**Calculated electron affinity and minimum direct gap of films that contain oxygen**

Consider the 12 films that contain oxygen in the table below, whose electron affinity and minimum direct gap have been obtained from SCAN calculations run in VASP. Before these calculations, the structures were relaxed with PBE, a different method.

```
crystal,crystal structure,film,electron affinity (eV),minimum direct gap (eV)
KBrO3(11-20),R3m,9.1 Å,2.278,4.6
YTaO4(100),I-4m2,8.0 Å,2.920,4.4
LaLu2YO6(11-20),–,"8 Å, Y at the surface",1.545,3.4
Ga2O3(0001),–,"9 Å, Ga at the surface",4.056,3.2
NbVO5(010),Cm,5.6 Å,5.163,2.4
LuGa3O6(0001),–,"9 Å, Lu at the surface",1.060,2.3
LaCuSO(11-20),P-6m2,8.0 Å,1.413,2.2
TaNO(001),P2_1/c,10.3 Å,5.104,2.1
SiO2(110),C222_1,13.2 Å,4.816,2.0
SnO2(0001),P3_221,6.4 Å,6.679,1.8
VAlO4(100),I-4m2,7.4 Å,6.808,1.7
In2O3(10-11),R-3c,9.2 Å,5.711,1.2
```

The electron affinity is largest for VAlO4(100), at 6.808 eV, and smallest for LuGa3O6(0001), at 1.060 eV. As a rule, though not without exceptions, a larger electron affinity goes together with a smaller minimum direct gap in this table. YTaO4(100) and LuGa3O6(0001) go against this tendency. YTaO4(100) has the larger electron affinity (2.920 eV against 1.060 eV), yet its minimum direct gap is larger: 4.4 eV against 2.3 eV. The same kind of reversal occurs for Ga2O3(0001) relative to LaCuSO(11-20). Here Ga2O3(0001) is the crystal with the larger electron affinity, 4.056 eV as opposed to 1.413 eV, while its minimum direct gap turns out to be larger than that of LaCuSO(11-20) (3.2 eV against 2.2 eV).